This memo reports the change in volume per atom, distance to the site's neighbours and substitution energy of 11 copper-doped crystals. All values were calculated with PBEsol using Quantum ESPRESSO.

```
crystal     crystal structure                                                                defect  change in volume (%)  mean distance to neighbours (Å)  substitution energy (eV)
Cd2HgSeS2                P3m1                                            Cu-doped, cell of 24 atoms                 -3.04                            2.348                      1.18
Sc2CdS4                spinel                                            Cu-doped, cell of 28 atoms                 -2.90                            2.318                      1.47
Zn4Cd2SeS5               P3m1                                            Cu-doped, cell of 36 atoms                 -2.15                            2.311                      0.60
Cs2PtF6                 Fm-3m                                            Cu-doped, cell of 36 atoms                 -0.91                            1.874                      1.55
MnAu                CsCl type                                            Cu-doped, cell of 32 atoms                 -0.68                            2.726                     -0.29
SrTiO3                 I4/mcm                                            Cu-doped, cell of 40 atoms                 -0.57                            1.944                      9.60
Pt2Si                  I4/mmm                                            Cu-doped, cell of 24 atoms                 -0.46                            2.666                      1.20
Mg3ZnO4                 Pm-3m                                            Cu-doped, cell of 32 atoms                 -0.31                            2.122                      2.08
ZnO               zinc blende                                            Cu-doped, cell of 32 atoms                 -0.22                            1.980                      2.71
ZnCdO2                   P3m1  Cu-doped, −2.4% biaxial strain in the (0001) plane, cell of 36 atoms                 -0.05                            1.977                      2.59
FeCo                CsCl type                                            Cu-doped, cell of 32 atoms                  0.29                            2.445                      0.67
```

The substitution energy ranges from -0.29 eV for Cu-doped MnAu to 9.60 eV for Cu-doped SrTiO3. As a rule, though not without exceptions, the crystals with the larger distance to the site's neighbours are those with the lower substitution energy.

This does not hold for Cu-doped Pt2Si and Cu-doped Zn4Cd2SeS5. The distance to the site's neighbours is 2.666 Å for Cu-doped Pt2Si and 2.311 Å for Cu-doped Zn4Cd2SeS5, whereas the substitution energy is 1.20 eV for Cu-doped Pt2Si and 0.60 eV for Cu-doped Zn4Cd2SeS5, so that the substitution energy of Cu-doped Pt2Si is higher. Another case of this kind is found in Cu-doped ZnO and Cu-doped Cs2PtF6. The distance to the site's neighbours of Cu-doped ZnO, 1.980 Å, is larger than that of Cu-doped Cs2PtF6, 1.874 Å. Nevertheless, the substitution energy of Cu-doped ZnO (2.71 eV) is higher than that of Cu-doped Cs2PtF6 (1.55 eV). The defects are neutral, and their energies refer to atoms exchanged with the pure elements.